This table holds calculated mean nearest-neighbour distance and surface energy for 11 films that contain copper. The calculations used MEAM as implemented in LAMMPS 22 Jul 2025.

| crystal | crystal structure | film | mean nearest-neighbour distance (Å) | surface energy (J/m²) |
|---|---|---|---|---|
| Cu3Pt(111) | Cu3Au type | 10.6 Å | 2.58 | 1.377 |
| Cu5Pt(001) | P2/m | 6.2 Å | 2.55 | 1.087 |
| NiCu4(001) | C2/m | 16.3 Å | 2.51 | 1.414 |
| NiCu3(110) | Pmmm | 6.2 Å | 2.49 | 1.242 |
| Ni2Cu5(100) | C2/m | 12.3 Å | 2.49 | 1.426 |
| Ni3Cu(111) | Cu3Au type | 6.0 Å | 2.48 | 1.451 |
| Ni2Cu3(110) | I4/mmm | 7.0 Å | 2.47 | 1.531 |
| CoCu2(100) | I4/mmm | 4.9 Å | 2.46 | 1.573 |
| Cu3Pd(111) | Cu3Au type | 4.2 Å | 2.46 | 1.278 |
| CoCu3(11-20) | R-3m | 6.2 Å | 2.46 | 1.553 |
| NiCu(110) | C2/m | 7.2 Å | 2.45 | 1.756 |

Of all entries, NiCu(110) shows the highest surface energy (1.756 J/m²) and Cu5Pt(001) the lowest surface energy (1.087 J/m²). In most cases, the surface energy is lower where the mean nearest-neighbour distance is larger. Ni2Cu5(100) has a larger mean nearest-neighbour distance than Cu3Pd(111) (2.49 Å against 2.46 Å). Its surface energy is nevertheless higher: 1.426 J/m² against 1.278 J/m².